Listed here are the effective electron mass, band gap and effective hole mass of 10 crystals of space group I-4m2, as obtained from PBEsol calculations run in VASP 6.6.1.

```
crystal       electron mass (mₑ)  band gap (eV)  hole mass (mₑ)
TaInSi2O8                   1.37            3.6            2.48
NbSi2BiO8                   1.27            1.0            0.55
RbMnCuS2                    0.86            1.2            1.11
Hf2SiPbO8                   0.58            2.1            1.44
YSc2GaN4                    0.25            0.5            0.29
CsKAgBiI4Br2                0.22            0.7            0.30
LiZnAgS2                    0.11            0.5            0.50
AlIn4P5                     0.08            1.0            0.17
Al2InP2N                    0.08            0.3            0.19
Ga3As2P                     0.05            0.8            0.12
```

The effective hole mass ranges from 0.12 mₑ for Ga3As2P to 2.48 mₑ for TaInSi2O8. On the whole, a larger effective electron mass goes together with a larger effective hole mass in this table. The tendency does not hold for NbSi2BiO8 and Hf2SiPbO8. With 1.27 mₑ against 0.58 mₑ, NbSi2BiO8 has the larger effective electron mass, but with 0.55 mₑ against 1.44 mₑ, its effective hole mass is smaller. We also find the tendency broken for YSc2GaN4 relative to LiZnAgS2. Even though the effective electron mass of YSc2GaN4 is larger (0.25 mₑ, against 0.11 mₑ for LiZnAgS2), the computed effective hole mass of YSc2GaN4, 0.29 mₑ, is smaller than the 0.50 mₑ obtained for LiZnAgS2. Averaged over the 3 crystals that contain silicon, the effective hole mass is 1.49 mₑ. The remaining crystals give a mean of 0.38 mₑ. Band gaps calculated with PBEsol are usually smaller than measured ones. These calculations say nothing about whether all of the crystals can be made, and several of them exist only on paper.